## Point defects in crystals that contain oxygen: distance to the site's neighbours and change in volume per atom

The distance to the site's neighbours and change in volume per atom given here for 9 point defects in crystals that contain oxygen are computed values. They come from SevenNet-0 calculations carried out with SevenNet 0.13.0.

```
crystal	crystal structure	defect	mean distance to neighbours (Å)	change in volume (%)
CoCO3	R-3c	12.5% B	1.3818	-0.2
KLiTa2O6	R3	Ba-doped, cell of 40 atoms	2.8346	2.0
Sr2ZrRuO6	I4/m	8.33% F	2.2244	1.2
Sr2TiSnO6	I4/m	Ag-doped, cell of 40 atoms	2.8913	-0.6
TiO2	Pnma	12.5% F	2.0584	3.5
Mg2SiO4	spinel	12.5% Ga	1.8843	1.4
CaNi4O8	R-3m	F-doped, cell of 26 atoms	2.1111	0.4
ZrHf3O8	Pmm2	N-doped, cell of 24 atoms	2.0882	0.0
SrSnO3	Imma	Cl-doped, cell of 40 atoms	2.4848	4.0
```

Of all crystals listed, Cl-doped SrSnO3 has the largest change in volume per atom (4.0 %). Ag-doped Sr2TiSnO6 has the smallest change in volume per atom (-0.6 %). The data give no sign of a systematic connection between distance to the site's neighbours and change in volume per atom. The distance to the site's neighbours of TiO2 with 12.5% F (2.0584 Å) is close to that of N-doped ZrHf3O8 (2.0882 Å). The change in volume per atom, however, is 3.5 % for TiO2 with 12.5% F and 0.0 % for N-doped ZrHf3O8.